### Calculated volume per atom and band gap of crystals with the zinc-blende structure

The table below gives the volume per atom and band gap of 10 crystals with the zinc-blende structure, calculated with AM05 in VASP. The mean atomic mass is not a calculated result but follows from the formula.

```
crystal	mean atomic mass (u)	volume per atom (Å³)	band gap (eV)
AlAs	50.95	23.00	1.41
GaBi	139.35	32.02	0.00
ZnO	40.69	11.91	0.69
CrSi	40.04	19.56	0.00
MnN	34.47	9.34	0.00
HgS	116.33	25.75	0.00
NbN	53.46	13.36	0.00
PtSi	111.58	19.36	0.00
MgTe	75.95	33.81	2.41
TiC	29.94	12.85	0.36
```

The values of volume per atom span the interval between MnN, with 9.34 Å³, and MgTe, with 33.81 Å³. On the whole, a larger volume per atom goes with a higher mean atomic mass. Compare AlAs with PtSi: the volume per atom is 23.00 Å³ for AlAs and 19.36 Å³ for PtSi, so larger for AlAs, whereas the mean atomic mass of AlAs, 50.95 u, is lower than that of PtSi, 111.58 u. Compare CrSi and PtSi: the volume per atom differs little (19.56 Å³ against 19.36 Å³), while the mean atomic mass differs markedly (40.04 u against 111.58 u).